**Computed surface energy and mean nearest-neighbour distance for films with (101) faces**

We report here the surface energy and mean nearest-neighbour distance of 8 films with (101) faces, each calculated with MACE-MPA-0+D3(BJ) in MACE.

```
crystal	crystal structure	film	surface energy (J/m²)	mean nearest-neighbour distance (Å)
GeO2(101)	rutile	4.8 Å	1.3	1.76
TiO2(101)	I4_1/amd	10.5 Å	0.7	1.88
HfSnO4(101)	I4_1/amd	9.7 Å	1.1	1.97
Ba3Lu2O6(101)	I4/mmm	12.6 Å	0.9	2.26
Ba3In2O6(101)	I4/mmm	4.1 Å	0.9	2.27
Bi2SeO2(101)	I4/mmm	3.7 Å	0.6	2.32
ZrSiSe(101)	P4/nmm	13.2 Å	1.7	2.65
Mg4SiGe(101)	P4/mmm	14.5 Å	0.9	2.69
```

The surface energy ranges from 0.6 J/m² for Bi2SeO2(101) to 1.7 J/m² for ZrSiSe(101). For these crystals, knowing the mean nearest-neighbour distance gives little indication of the surface energy.